Change in volume per atom, maximum gap near the Fermi level and distance to the site's neighbours, point defects in crystals that contain arsenic

Below are change in volume per atom, maximum gap near the Fermi level and distance to the site's neighbours of 8 point defects in crystals that contain arsenic. All values were calculated with PBE in the unnamed code.

```
crystal      crystal structure                                                                defect  change in volume (%)  max. gap near the Fermi level (eV)  mean distance to neighbours (Å)
Ga6AsP5                     Cm                                            Si-doped, cell of 36 atoms                −0.654                                0.55                            2.388
Al2Ga5As6P                 R3m                                            Zn-doped, cell of 42 atoms                −0.148                                0.41                            2.460
Ga4As3P                    R3m  Zn-doped, −0.5% biaxial strain in the (0001) plane, cell of 32 atoms                 0.194                                0.49                            2.421
Ga3As2P                   P3m1  Se-doped, +0.5% biaxial strain in the (0001) plane, cell of 24 atoms                 1.072                                0.28                            2.596
Ga4In3As2P5                 Cm                                                              16.7% Sn                 1.198                                0.33                            2.626
AlGa2As2P                 P3m1                                            Se-doped, cell of 24 atoms                 1.568                                0.73                            2.587
AlGaAsP             I2_12_12_1                                            Sn-doped, cell of 32 atoms                 1.665                                0.70                            2.628
Ga3AsP2                     Cm                                                              16.7% Hg                 3.347                                0.37                            2.549
```

Crystals with a larger change in volume per atom mostly have a larger distance to the site's neighbours, with some exceptions. Compare Ga3AsP2 with 16.7% Hg and Ga4In3As2P5 with 16.7% Sn. Ga3AsP2 with 16.7% Hg has a larger change in volume per atom (3.347 % vs 1.198 %), but its distance to the site's neighbours is smaller: 2.549 Å vs 2.626 Å. Of all entries, Ga3AsP2 with 16.7% Hg has the largest change in volume per atom, 3.347 %, and Si-doped Ga6AsP5 the smallest change in volume per atom, −0.654 %.